For 9 crystals that contain selenium, minimum direct gaps were calculated with WC using Elk. The results are given below. Prior to these calculations, all structures were relaxed with PBEsol. Unlike the other quantities, the mean atomic mass requires no calculation of the crystal. It is fixed by the formula.

| crystal | minimum direct gap (eV) | mean atomic mass (u) |
|---|---|---|
| ZnSe (wurtzite) | 1.24 | 72 |
| Na2Li2SeO (R-3m) | 1.25 | 26 |
| HgPbSeS (Pmm2) | 0.90 | 130 |
| MgCd2Te2Se (P3m1) | 0.80 | 97 |
| NaInSe2 (R-3m) | 1.20 | 74 |
| MgBeSe2 (P3m1) | 2.53 | 48 |
| ZrSeO (half-Heusler) | 1.31 | 62 |
| MgZn3Se4 (P3m1) | 1.37 | 67 |
| Cd2SeS (P6_3mc) | 0.60 | 84 |

In general, where the mean atomic mass is higher, the minimum direct gap is smaller. HgPbSeS and Cd2SeS deviate from this tendency. HgPbSeS has the higher mean atomic mass of the two (130 u against 84 u), yet its minimum direct gap is larger than that of Cd2SeS (0.90 eV against 0.60 eV). Splitting the table into the 3 crystals that contain magnesium and the remainder gives mean minimum direct gaps of 1.57 eV and 1.08 eV, respectively. The largest value of minimum direct gap is found for MgBeSe2, the smallest for Cd2SeS. The two values are 2.53 eV and 0.60 eV.